The following table summarises lattice parameter c and elastic constant C11 for 8 crystals of the WC type. The values were computed in LAMMPS 22 Jul 2025 at the EAM level.

\begin{tabular}{lrr}
\hline
crystal & c (Å) & C11 (GPa) \\
\hline
CoAg & 4.43 & 225.95 \\
NiAg & 4.43 & 177.20 \\
CoCu & 4.18 & 236.19 \\
FePd & 4.34 & 250.25 \\
NiPd & 4.33 & 228.45 \\
TaCu & 4.36 & 75.78 \\
CuAg & 4.43 & 160.76 \\
CoPt & 4.13 & 336.43 \\
\hline
\end{tabular}

The lattice parameter c and the elastic constant C11 tend to move in opposite directions, a larger lattice parameter c usually being accompanied by a lower elastic constant C11. One departure from this is found for CoAg compared with TaCu. The lattice parameter c is larger for CoAg (4.43 Å against 4.36 Å), but the elastic constant C11 is higher (225.95 GPa against 75.78 GPa).